Crystals with the wurtzite structure: lattice parameter a and band gap

Calculated values of lattice parameter a and band gap follow for 10 crystals with the wurtzite structure. Method: PBEsol+U. Program: VASP.

| crystal | a (Å) | band gap (eV) |
|---|---|---|
| AuCl | 3.49 | 0.000 |
| HgS | 4.17 | 0.000 |
| CdO | 3.64 | 0.000 |
| AgCl | 4.20 | 1.043 |
| CdS | 4.13 | 1.083 |
| ZnO | 3.18 | 1.465 |
| CuCl | 3.74 | 2.048 |
| MgS | 4.03 | 3.317 |
| MgO | 3.30 | 3.366 |
| LiCl | 3.89 | 5.830 |

The lattice parameter a of AgCl is the largest in the set (4.20 Å). The lattice parameter a of ZnO is the smallest (3.18 Å). The band gap does not follow the lattice parameter a in any clear way in this set. Grouped by whether they contain oxygen: mean lattice parameter a is 3.37 Å for the 3 that do and 3.95 Å for those that do not. CuCl 3.74 Å, AgCl 4.20 Å, AuCl 3.49 Å: one element steps down its group, but the lattice parameter a is not monotonic.